Below are 9 crystals that contain gallium. For each one the estimated Vickers hardness, minimum optical phonon frequency, longitudinal speed of sound and Debye temperature were calculated with PET-OMat-S, using UPET 0.3.1.

```
crystal,structure,estimated Vickers hardness (GPa),min. optical phonon at Γ (cm⁻¹),longitudinal speed of sound (km/s),elastic Debye temperature (K)
AlGa6Sb3As4,R3m,5,28.9,4.4,281.9
AlGa2In2As5,Cm,5,46.7,4.5,284.4
Ga4SbAs2P,Pm,6,47.7,4.7,311.2
Ga3In2SbAs4,Cm,4,48.2,4.1,260.6
AlGa5SbAs5,Pm,5,49.7,4.6,307.2
GaIn3P4,Amm2,5,50.3,4.9,308.2
Al2GaSbAs2,I-4m2,5,65.2,4.9,314.7
Al2Ga4As3P3,Cm,6,65.5,5.6,382.9
AlGaPN,Pmc2_1,10,106.8,7.3,564.2
```

There is a trend. A higher longitudinal speed of sound tends to go with a higher minimum optical phonon frequency. The trend has exceptions. One is AlGa2In2As5. Its longitudinal speed of sound is 4.5 km/s, above the 4.1 km/s of Ga3In2SbAs4. But its minimum optical phonon frequency, 46.7 cm⁻¹, is lower than the 48.2 cm⁻¹ of Ga3In2SbAs4. Of all the crystals, AlGaPN has the highest minimum optical phonon frequency. It is 106.8 cm⁻¹. At the other end stands AlGa6Sb3As4, with 28.9 cm⁻¹.